Band gap, density and volume per atom of crystals that contain tin

For 8 crystals that contain tin, the table reports band gap, density and volume per atom as obtained from calculations with r2SCAN+D3(BJ)-ATM. These calculations were carried out in the unnamed plane-wave code. The mean atomic mass is not a calculated result. It follows directly from the chemical formula.

| crystal | structure | mean atomic mass (u) | band gap (eV) | density (g/cm³) | volume per atom (Å³) |
|---|---|---|---|---|---|
| Hf3SnSe8 | P-3m1 | 107 | 0.000 | 6.9 | 25.90 |
| Hf3SnS8 | P-3m1 | 76 | 0.146 | 5.5 | 22.82 |
| W2MoSnS8 | Pmm2 | 70 | 0.000 | 6.0 | 19.40 |
| Al2Sn | antifluorite | 58 | 0.000 | 4.0 | 24.06 |
| Cu2ZnSnS4 | I-42m | 55 | 0.371 | 4.7 | 19.57 |
| SnO2 | I4_1/amd | 50 | 2.378 | 6.2 | 13.53 |
| Ge3Sn3N8 | R-3m | 49 | 1.000 | 7.1 | 11.44 |
| Sr2TiSnO6 | Pmm2 | 44 | 2.668 | 5.8 | 12.63 |

The volume per atom ranges from 11.44 Å³ for Ge3Sn3N8 to 25.90 Å³ for Hf3SnSe8. The data show a tendency for the volume per atom and the mean atomic mass to move together. A crystal with a larger volume per atom mostly has a higher mean atomic mass. A counterexample is found in Al2Sn and Hf3SnS8. With 24.06 Å³ against 22.82 Å³, Al2Sn has the larger volume per atom. With 58 u against 76 u, its mean atomic mass is still lower than that of Hf3SnS8.